### Table of mean nearest-neighbour distance, density and lattice parameter c for crystals with the hcp structure

The table below lists 9 crystals with the hcp structure with their mean nearest-neighbour distance, density and lattice parameter c, all calculated with TPSS in VASP 6.6.1.

```
crystal  mean nearest-neighbour distance (Å)  density (g/cm³)  c (Å)
Ta                                     2.892           16.321  5.084
Hf                                     3.110           13.498  5.022
Ru                                     2.652           12.340  4.285
Rh                                     2.685           12.324  4.365
Nb                                     2.859            8.399  5.189
Cr                                     2.456            7.483  4.419
Zr                                     3.176            6.577  5.157
La                                     3.715            6.352  6.064
Y                                      3.519            4.561  5.646
```

The largest mean nearest-neighbour distance in the table belongs to La (3.715 Å). The smallest mean nearest-neighbour distance belongs to Cr (2.456 Å). Crystals with a larger mean nearest-neighbour distance mostly have a larger lattice parameter c as well, although this is a tendency rather than a strict rule. Compare Hf with Nb. Although the mean nearest-neighbour distance of Hf (3.110 Å) is larger than that of Nb (2.859 Å), the lattice parameter c of Hf (5.022 Å) is smaller than that of Nb (5.189 Å).